For 6 crystals that contain calcium, the effective electron mass and band gap were calculated with PBEsol using GPAW 26.7.0, and the results are collected in the table below. The mean atomic mass column is taken from the formula rather than from the calculations.

```
crystal	mean atomic mass (u)	electron mass (mₑ)	band gap (eV)
Ca8Bi4SO (Cmmm)	86	0.24	0.81
Ca2SnPbO6 (I4/m)	50	0.24	0.92
CaPdF4 (I4/mcm)	37	1.64	0.98
BaCaTi2O6 (Fm-3m)	37	0.54	1.82
CaTi2GeO6 (Fm-3m)	30	0.56	1.98
CaMg2N2 (P-3m1)	23	0.22	2.13
```

There is a broad tendency for a larger band gap to go with a lower mean atomic mass. The band gap ranges from 0.81 eV for Ca8Bi4SO to 2.13 eV for CaMg2N2.